Single layers: ionisation energy, mean nearest-neighbour distance and band gap

Collected below are 17 single layers and their ionisation energy, mean nearest-neighbour distance and band gap, each value the result of an rSCAN calculation in VASP.

```
crystal    ionisation energy (eV)  mean nearest-neighbour distance (Å)  band gap (eV)
ZnCl2                        8.24                                2.460            5.4
MgBr2                        7.17                                2.614            4.3
HfS2                         6.78                                2.538            1.7
SnPbBr4                      6.74                                3.009            2.5
PtS2                         6.71                                2.388            2.0
ZrSe2                        6.67                                2.715            1.1
SnPbI2Br2                    6.44                                3.084            2.3
SnSe2                        6.42                                2.717            1.1
TiS2                         6.15                                2.420            0.3
GaSe                         6.08                                2.458            2.4
WMoS4                        6.06                                2.403            1.8
InS                          6.01                                2.525            2.3
CuCl                         5.83                                2.378            2.0
AlP                          5.60                                2.258            2.8
AlAs                         5.46                                2.340            2.0
CuI                          4.98                                2.649            2.6
Cd2AsI                       4.40                                2.679            0.6
```

ZnCl2 tops the list for band gap with 5.4 eV, while TiS2 comes last with 0.3 eV. In this table, ionisation energy and band gap show no clear relation to each other.